**Results for crystals of space group P-3m1: elastic constant C33, maximum zone-centre phonon frequency without LO shift and Drude plasma energy**

Below are elastic constant C33, maximum zone-centre phonon frequency without LO shift and Drude plasma energy for 8 crystals of space group P-3m1, as obtained from calculations with PBEsol in the unnamed code.

\begin{tabular}{lrrr}
\hline
crystal & C33 (GPa) & max. phonon at Γ, no LO shift (cm⁻¹) & Drude plasma energy (eV) \\
\hline
Al3Ni2Ru & 357.17 & 369 & 5.072 \\
Ga3Ag2 & 90.31 & 171 & 7.835 \\
TiTaN2 & 709.10 & 551 & 4.982 \\
LaMg2Ge2 & 79.33 & 244 & 4.235 \\
LaSi2Ge2 & 112.09 & 316 & 5.505 \\
In3Rh2 & 243.88 & 202 & 5.461 \\
Zr2PC & 277.14 & 517 & 3.704 \\
TiNbC2 & 659.56 & 661 & 4.630 \\
\hline
\end{tabular}

- Of all entries, TiNbC2 shows the highest maximum zone-centre phonon frequency without LO shift (661 cm⁻¹) and Ga3Ag2 the lowest (171 cm⁻¹).
- Where the elastic constant C33 is higher, the maximum zone-centre phonon frequency without LO shift is usually higher too.
- Compared with Zr2PC, Al3Ni2Ru has a higher elastic constant C33 (357.17 GPa against 277.14 GPa) but a lower maximum zone-centre phonon frequency without LO shift (369 cm⁻¹ against 517 cm⁻¹), contrary to the tendency.